Table of lattice parameter c, maximum zone-centre phonon frequency without LO shift, minimum optical phonon frequency and lattice parameter b for crystals of space group Pbcn

The lattice parameter c, maximum zone-centre phonon frequency without LO shift, minimum optical phonon frequency and lattice parameter b of 12 crystals of space group Pbcn are given below. These values come from calculations with PBE in VASP.

```
crystal  c (Å)  max. phonon at Γ, no LO shift (cm⁻¹)  min. optical phonon at Γ (cm⁻¹)  b (Å)
CdF2      5.76                                   427                            65.36   6.19
ZnF2      5.25                                   477                           110.34   5.79
MgF2      5.11                                   502                           142.62   5.63
Y2O3      5.90                                   551                            93.80   5.79
In2O3     5.68                                   577                            91.35   5.59
Ga2O3     5.19                                   682                           127.32   5.08
SnO2      5.31                                   687                           134.24   5.83
ZrO2      5.27                                   742                           123.73   5.80
GeO2      4.84                                   753                           176.91   5.41
TiO2      4.93                                   785                           131.58   5.58
SiO2      4.53                                   883                           336.26   5.08
MgH2      4.92                                  1457                           177.91   5.43
```

Compare any two crystals in the table. In most cases, the one with the higher minimum optical phonon frequency has the smaller lattice parameter c. An exception to the trend: SnO2 has a higher minimum optical phonon frequency than ZnF2 (134.24 cm⁻¹ against 110.34 cm⁻¹), but a larger lattice parameter c (5.31 Å against 5.25 Å). Take SiO2 336.26 cm⁻¹, GeO2 176.91 cm⁻¹, SnO2 134.24 cm⁻¹. From one member to the next, a single element is replaced by the one below it in its group. Each step decreases the minimum optical phonon frequency. The highest minimum optical phonon frequency in the table belongs to SiO2, at 336.26 cm⁻¹. The lowest belongs to CdF2, at 65.36 cm⁻¹.